Crystals of space group P4/mmm: transverse speed of sound, minimum optical phonon frequency, Poisson's ratio and elastic constant C33

The table below holds the transverse speed of sound, minimum optical phonon frequency, Poisson's ratio and elastic constant C33 for 10 crystals of space group P4/mmm. All values are computed with r2SCAN in GPAW 26.7.0.

```
crystal,transverse speed of sound (km/s),min. optical phonon at Γ (cm⁻¹),Poisson's ratio,C33 (GPa)
HfTaC2,4.010,157.83,0.20,633.70
ZrTaC2,4.470,189.41,0.21,604.98
RbKH2,2.135,51.10,0.21,54.01
TiAl,4.484,280.46,0.24,185.35
TiGa,3.531,202.14,0.25,202.32
TiIn,2.974,173.23,0.26,158.10
K2IBr,1.608,28.02,0.27,34.95
HfTaGe2,2.485,61.36,0.29,344.01
RbTlH2,1.312,-185.52,0.30,65.06
LiBi,1.370,162.18,0.34,50.77
```

The minimum optical phonon frequency is highest for TiAl, at 280.46 cm⁻¹, and lowest for RbTlH2, at -185.52 cm⁻¹. As a rule, the minimum optical phonon frequency is higher where the transverse speed of sound is higher, though not in every case. This does not hold for HfTaC2 and TiIn: HfTaC2 has the higher transverse speed of sound of the two, 4.010 km/s against 2.974 km/s, and still the lower minimum optical phonon frequency, 157.83 cm⁻¹ against 173.23 cm⁻¹. For the 3 crystals that contain titanium, the minimum optical phonon frequency averages 218.61 cm⁻¹, against 66.34 cm⁻¹ for the remaining ones. If a phonon frequency below is negative, read it as imaginary. The structure is then not stable in this form.